Collected below are the volume per atom and density of 7 crystals that contain titanium, obtained from MACE-MPA-0 calculations carried out with MACE. Unlike the other columns, the mean atomic mass requires no calculation, since it is fixed by the formula.

```
crystal            volume per atom (Å³)  mean atomic mass (u)  density (g/cm³)
Ti2AuPd (Pmm2)                   16.258                   100           10.191
Ti2Al4W3 (C222)                  15.597                    84            8.933
HfTi3Se8 (I-42m)                 22.344                    79            5.907
La4Ti3O12 (R-3)                  12.530                    47            6.216
ZrTiSi4 (Amm2)                   15.522                    42            4.483
BaSrTi2O6 (Fm-3m)                12.699                    42            5.449
TiVO4 (P2_1/c)                   10.555                    27            4.269
```

The largest volume per atom in the table, 22.344 Å³, belongs to HfTi3Se8, whereas TiVO4 has the smallest, 10.555 Å³. Where the mean atomic mass is higher, the volume per atom is usually larger too. The tendency is not without exceptions. Thus La4Ti3O12 has a higher mean atomic mass than ZrTiSi4 (47 u against 42 u), yet its volume per atom is smaller: 12.530 Å³ compared with 15.522 Å³. Of the crystals listed, 3 contain oxygen. Their mean volume per atom is 11.928 Å³, against 17.430 Å³ for the remainder.